The table below gives formation energy and extinction coefficient at 193 nm for 14 crystals that contain tungsten, calculated with r2SCAN using VASP 6.6.1.

| crystal | formation energy (eV/atom) | extinction coefficient at 193 nm |
|---|---|---|
| CdWSe4 (Pnc2) | −0.25 | 1.436 |
| WO3 (P4/ncc) | −2.31 | 1.136 |
| W2Si (P-31m) | 0.58 | 2.650 |
| CaWS4 (I4_1/a) | −1.07 | 1.701 |
| WSi2 (P6_222) | −0.23 | 3.546 |
| MgW2O6 (P-31m) | −2.28 | 0.608 |
| CrW3O12 (I4mm) | −2.02 | 1.676 |
| CaW2O6 (P-31m) | −2.41 | 0.704 |
| ZnCdW2Se8 (P2) | −0.25 | 1.460 |
| SrW2O6 (P-31m) | −2.42 | 0.972 |
| BaW2O6 (P-31m) | −2.43 | 0.927 |
| CaWSe4 (I4_1/a) | −0.83 | 1.187 |
| ZnWSe4 (Pnc2) | −0.25 | 1.526 |
| W2Mo4Si3 (C2) | 0.38 | 2.614 |

The extinction coefficient at 193 nm ranges from 0.608 for MgW2O6 to 3.546 for WSi2. Across the table, a higher extinction coefficient at 193 nm tends to go with a higher formation energy. CaWS4 and CdWSe4 are an example where the tendency fails: the extinction coefficient at 193 nm of CaWS4 is higher (1.701 against 1.436), and still its formation energy, −1.07 eV/atom, is lower than the −0.25 eV/atom found for CdWSe4. Down one group of the periodic table, with everything else unchanged, the extinction coefficient at 193 nm does not follow a single direction: MgW2O6 0.608, CaW2O6 0.704, SrW2O6 0.972, BaW2O6 0.927.